## Calculated ionisation energy and band gap of films with (001) faces

For 9 films with (001) faces, the ionisation energy and band gap were obtained from WC calculations carried out with SIESTA 5.4.2, and the results are collected in the following table. The underlying structures are those obtained from an earlier relaxation with PBEsol.

| crystal | crystal structure | film | ionisation energy (eV) | band gap (eV) |
|---|---|---|---|---|
| Sr2TiO4(001) | I4/mmm | 6.3 Å | 3.495 | 1.8 |
| ZnSiO3(001) | C2/m | 11.0 Å | 7.694 | 3.0 |
| SrWO4(001) | I4_1/a | 11.8 Å | 6.887 | 4.3 |
| TiO2(001) | I4_1/amd | 9.6 Å | 6.032 | 1.4 |
| ZrTiO4(001) | P2/c | 5.1 Å | 5.643 | 2.6 |
| Na2SO4(001) | Fddd | 15.4 Å | 6.844 | 5.1 |
| HfTiO4(001) | P2/c | 5.1 Å | 5.888 | 2.9 |
| PbS(001) | rock salt | 17.7 Å | 4.352 | 1.0 |
| CaTe(001) | rock salt | 9.4 Å | 4.531 | 1.9 |

The ionisation energy ranges from 3.495 eV for Sr2TiO4(001) to 7.694 eV for ZnSiO3(001). As a rule, those crystals whose ionisation energy is higher also have a band gap that is larger. An exception is ZnSiO3(001) compared with Na2SO4(001). Its ionisation energy is higher: 7.694 eV versus 6.844 eV. Its band gap is smaller: 3.0 eV versus 5.1 eV.